# Point defects in crystals that contain tin: defect formation energy, outward shift of the neighbours and maximum shift of a host atom from calculation

This table gathers defect formation energy, outward shift of the neighbours and maximum shift of a host atom for 8 point defects in crystals that contain tin. All of them came from PBEsol calculations run in Quantum ESPRESSO 7.5.

| crystal | crystal structure | defect | defect formation energy (eV) | mean outward shift of neighbours (Å) | max. shift of a host atom (Å) |
|---|---|---|---|---|---|
| Si2Ge3SnN8 | Pm | Ge vacancy (site 2 of 3), cell of 27 atoms | 9.1 | 0.160 | 0.4 |
| GeSnTe2 | Pm | Te-on-Ge antisite (site 1 of 2), cell of 24 atoms | 0.9 | 0.129 | 0.3 |
| TiSn3S8 | R-3m | S vacancy (next to 3 Sn), cell of 23 atoms | 1.1 | 0.054 | 0.5 |
| SiSnC2 | P-4m2 | Sn vacancy, cell of 31 atoms | 5.3 | 0.015 | 0.2 |
| Zr3Sn | Pm-3n | Zr vacancy, cell of 31 atoms | 1.8 | -0.012 | 0.3 |
| Hf2TiSnO8 | Immm | Ti-on-Hf antisite, cell of 24 atoms | 1.6 | -0.074 | 0.1 |
| Mg2Sn | antifluorite | Sn vacancy, cell of 23 atoms | 1.5 | -0.103 | 0.1 |
| Ge3Sn | Cm | Ge-on-Sn antisite (next to 3 Ge and 1 Sn), cell of 24 atoms | -0.2 | -0.120 | 0.1 |

No crystal in the table exceeded the outward shift of the neighbours of the Ge vacancy in Si2Ge3SnN8, which came to 0.160 Å, and none fell below the -0.120 Å of the Ge-on-Sn antisite in Ge3Sn. Broadly, the crystals with the larger outward shifts of the neighbours were also those with the larger maximum shifts of a host atom. The tendency did not hold for the Ge vacancy in Si2Ge3SnN8 and the S vacancy in TiSn3S8. Although the Ge vacancy in Si2Ge3SnN8 had the larger outward shift of the neighbours, 0.160 Å against 0.054 Å, its maximum shift of a host atom was smaller (0.4 Å against 0.5 Å). The defects were neutral, and their energies referred to atoms exchanged with the pure elements.